# Calculated work function, mean nearest-neighbour distance and surface energy for films that contain indium

The 8 films that contain indium in the table below are compared by their work function, mean nearest-neighbour distance and surface energy. Every entry is a calculated value, obtained with r2SCAN as implemented in VASP.

```
crystal            crystal structure    film  work function (eV)  mean nearest-neighbour distance (Å)  surface energy (J/m²)
In2Ge(110)              antifluorite  11.9 Å                4.14                                 2.89                   0.40
GaIn2Sb2As(010)                 Imm2   8.6 Å                4.69                                 2.79                   0.37
GaIn2Te2Se(11-20)               P3m1   6.3 Å                4.63                                 2.76                   0.29
In2AsP(11-20)                   R-3m   5.9 Å                4.69                                 2.72                   0.77
In3AsP2(100)                  I4/mmm   5.9 Å                4.75                                 2.71                   0.79
InPd2(100)                      Pnma   8.4 Å                4.28                                 2.70                   1.26
In3Ru(001)                  P4_2/mnm  10.9 Å                4.36                                 2.68                   1.44
Cr2In(110)                    I4/mmm   6.4 Å                4.60                                 2.41                   1.63
```

The highest surface energy in the table belongs to Cr2In(110) (1.63 J/m²), the lowest to GaIn2Te2Se(11-20) (0.29 J/m²). A larger mean nearest-neighbour distance usually goes along with a lower surface energy, although the pattern is not strict. The tendency does not hold everywhere. For In2Ge(110), the mean nearest-neighbour distance is 2.89 Å, above the 2.76 Å of GaIn2Te2Se(11-20), but the surface energy of In2Ge(110), 0.40 J/m², is higher than that of GaIn2Te2Se(11-20), 0.29 J/m².